PET-OMat-S+D3(BJ) calculations in UPET give the maximum shift of a host atom and defect formation energy of the 10 point defects in crystals that contain indium listed here.

```
crystal      crystal structure                                               defect  max. shift of a host atom (Å)  defect formation energy (eV)
AlGaInP3                  Imm2  P vacancy (next to 2 Al and 2 Ga), cell of 29 atoms                           0.18                          3.62
Al3Ga2InAs6                 Pm           As vacancy (site 5 of 6), cell of 23 atoms                           0.53                          2.24
InSe                     P-6m2           In vacancy (site 1 of 2), cell of 31 atoms                           1.35                          1.28
InSb               zinc blende                  Sb-on-In antisite, cell of 32 atoms                           0.10                          1.20
InS                        R3m           In vacancy (site 2 of 2), cell of 27 atoms                           1.29                          1.19
In2HgTe4                   I-4                     H interstitial, cell of 36 atoms                           0.60                          0.66
GaInS2                   P-6m2                     H interstitial, cell of 33 atoms                           0.46                          0.64
InCuPI              I2_12_12_1                         Cu vacancy, cell of 31 atoms                           0.25                          0.38
Al2InSb3                  Imm2                  Al-on-In antisite, cell of 30 atoms                           0.13                         −0.04
Al2GaInN4                   Pm                  Al-on-In antisite, cell of 32 atoms                           0.22                         −3.25
```

Here the maximum shift of a host atom says little about the defect formation energy.

Each defect is neutral, and its energy counts atoms as exchanged with the pure elements.